**Table: effective hole mass and minimum direct gap of crystals of space group P3m1**

The table lists effective hole mass and minimum direct gap for 7 crystals of space group P3m1, calculated with PBE in CP2K. Geometries come from an earlier relaxation with r2SCAN+D3(BJ).

| crystal | hole mass (mₑ) | minimum direct gap (eV) |
|---|---|---|
| SnPbS4 | 0.99 | 0.925 |
| SiSnS4 | 0.64 | 1.385 |
| TiSnS4 | 0.24 | 0.576 |
| TiSn2SeS5 | 0.58 | 0.307 |
| WSeS | 1.03 | 1.072 |
| HfSn2SeS5 | 0.56 | 1.301 |
| ZrSn2SeS5 | 0.60 | 1.213 |

The effective hole mass is largest for WSeS and smallest for TiSnS4, at 1.03 mₑ and 0.24 mₑ. Knowing the minimum direct gap of a crystal here says little about its effective hole mass.